# Crystals of space group P4/mmm: elastic constant C13 and transverse speed of sound

The entries in the table are the elastic constant C13 and transverse speed of sound of 16 crystals of space group P4/mmm, computed with SevenNet-l3i5 in SevenNet.

```
crystal    C13 (GPa)  transverse speed of sound (km/s)
CuRu3         251.17                             2.818
Ti3NbN4       184.56                             4.402
Ti2MnFe       172.05                             2.819
Ni5Pd2Pt      162.41                             2.338
ScAlN2        150.46                             5.854
MnFe6Co       110.16                             2.726
Al6CuW         98.08                             2.160
Ba2NbInO6      73.70                             3.386
Al4CuAg        71.39                             2.487
Ho2ZnPd        65.18                             1.420
CdPbF4         50.69                             1.736
Fe3Pt2         50.11                             1.661
Cd4Te2SeS      39.80                             1.887
ScAlSb2        23.96                             1.778
Sn2TeS         16.59                             1.903
GeSnSe2        14.35                             2.237
```

The highest elastic constant C13 in the table belongs to CuRu3 (251.17 GPa), the lowest to GeSnSe2 (14.35 GPa). On the whole, the elastic constant C13 is higher where the transverse speed of sound is higher. An exception is found in GeSnSe2 and Ho2ZnPd, where the crystal with the higher transverse speed of sound, GeSnSe2 (2.237 km/s against 1.420 km/s), has the lower elastic constant C13, 14.35 GPa against 65.18 GPa. One more exception involves ScAlN2 and CuRu3. If we compare the two, the transverse speed of sound of ScAlN2 is higher, 5.854 km/s against 2.818 km/s. Its elastic constant C13, however, is lower: 150.46 GPa for ScAlN2 and 251.17 GPa for CuRu3.